Using VASP, the formation energy, density of states near the Fermi level and density of 11 crystals that contain titanium were calculated with rMS-RPBEl. The results are set out in the table below.

| crystal | structure | formation energy (eV/atom) | DOS within 0.2 eV of the Fermi level (states/eV per atom) | density (g/cm³) |
|---|---|---|---|---|
| ZrTi2C3 | Immm | -0.856 | 0.143 | 5.5 |
| Sc2TiN3 | P-3m1 | -1.748 | 0.223 | 4.6 |
| Ba2TiTaO6 | Fm-3m | -2.890 | 0.234 | 7.3 |
| Ti2TaC3 | Immm | -0.868 | 0.257 | 8.2 |
| TiTaIrMo | F-43m | -0.609 | 0.267 | 13.7 |
| TiVIrMo | F-43m | -0.569 | 0.322 | 11.1 |
| Ti2VC3 | Immm | -0.772 | 0.325 | 5.2 |
| TiAlAg2 | P4/mmm | -0.124 | 0.543 | 7.2 |
| TiIrWMo | F-43m | -0.340 | 0.711 | 14.2 |
| ZrTiIrMo | F-43m | -0.543 | 0.820 | 10.8 |
| Ti3Mo2 | R-3m | -0.102 | 1.234 | 6.8 |

The formation energy ranges from -2.890 eV/atom for Ba2TiTaO6 to -0.102 eV/atom for Ti3Mo2. On the whole, the formation energy is higher where the density of states near the Fermi level is higher, though the tendency is not without exceptions.

Not every pair fits, however. For Ba2TiTaO6 and ZrTi2C3 the density of states near the Fermi level is 0.234 states/eV per atom and 0.143 states/eV per atom, and the formation energy is -2.890 eV/atom and -0.856 eV/atom, so the higher density of states near the Fermi level here goes with the lower formation energy. Among the crystals listed, 3 contain tantalum. Their formation energy averages -1.456 eV/atom, compared with -0.632 eV/atom for the others.